Calculated electron affinity and band gap of sheets that contain selenium

We start with 9 sheets that contain selenium. Their electron affinity and band gap were calculated with r2SCAN in VASP, and the table shows the results. Keep in mind that a different method, PBE+D3(BJ), was used to relax the crystal structures before these calculations were done.

\begin{tabular}{lrrr}
\hline
crystal & form & electron affinity (eV) & band gap (eV) \\
\hline
SnSe2 & 3 layers & 5.301 & 0.93 \\
ZrSe2 & 2 layers & 5.255 & 0.58 \\
HfSe2 & 5 layers & 5.099 & 0.67 \\
Bi2TeSe2 & 3 layers & 4.752 & 0.91 \\
Bi2Te2Se & parallel, Te over Se & 4.502 & 0.71 \\
InSe & turned 180°, Se over Se & 4.409 & 1.61 \\
Sb2Se3 & 4 layers & 4.198 & 0.94 \\
WSe2 & 4 layers & 3.848 & 1.14 \\
GaSe & turned 180°, Se over Ga & 3.781 & 1.97 \\
\hline
\end{tabular}

A larger band gap and a smaller electron affinity tend to go together in these crystals, even if not every crystal fits the pattern. SnSe2 and HfSe2 are an example that does not fit. Although the band gap of SnSe2 is larger (0.93 eV, versus 0.67 eV for HfSe2), its electron affinity is larger (5.301 eV, versus 5.099 eV). The electron affinity ranges from 3.781 eV for GaSe up to 5.301 eV for SnSe2.